A table of work function and density of states near the Fermi level for films with (0001) faces

The table lists the work function and density of states near the Fermi level of 11 films with (0001) faces, calculated with rSCAN in GPAW. Before these calculations, the structures were relaxed with a different method, PBE.

```
crystal       crystal structure                     film  work function (eV)  DOS within 0.2 eV of the Fermi level (states/eV per atom)
Mg3Au(0001)            P6_3/mmc                   17.1 Å                3.38                                                      0.326
LiAg2(0001)               P-3m1                    6.8 Å                4.24                                                      0.301
Pt2Si3(0001)           P6_3/mmc                   12.1 Å                4.44                                                      0.287
Ag(0001)                    hcp                   14.5 Å                4.50                                                      0.290
TaGe2(0001)              P6_222                   13.6 Å                4.52                                                      0.588
Ga3Ni2(0001)              P-3m1                   14.8 Å                4.68                                                      0.251
Cu(0001)                    hcp                    6.4 Å                4.92                                                      0.339
Co(0001)                    hcp                   12.1 Å                5.07                                                      0.566
FeCoPt(0001)                  –  12 Å, Pt at the surface                5.13                                                      0.590
NbCo3(0001)            P6_3/mmc                    8.3 Å                5.14                                                      1.535
FeCo2(0001)           CdI2 type                   18.5 Å                5.16                                                      0.872
```

The work function of FeCo2(0001), 5.16 eV, is the largest value in the table, and that of Mg3Au(0001), 3.38 eV, is the smallest. The work function and the density of states near the Fermi level tend to rise together: a larger work function usually goes with a higher density of states near the Fermi level.

Compared with Mg3Au(0001), Ga3Ni2(0001) has a larger work function (4.68 eV against 3.38 eV) but a lower density of states near the Fermi level (0.251 states/eV per atom against 0.326 states/eV per atom), which runs against the trend. With a work function of 5.13 eV, FeCoPt(0001) is very close to NbCo3(0001) (5.14 eV), but its density of states near the Fermi level of 0.590 states/eV per atom differs clearly from the 1.535 states/eV per atom of NbCo3(0001). Taking the 4 crystals that contain cobalt separately, their mean work function is 5.12 eV, compared with 4.38 eV for the remaining crystals.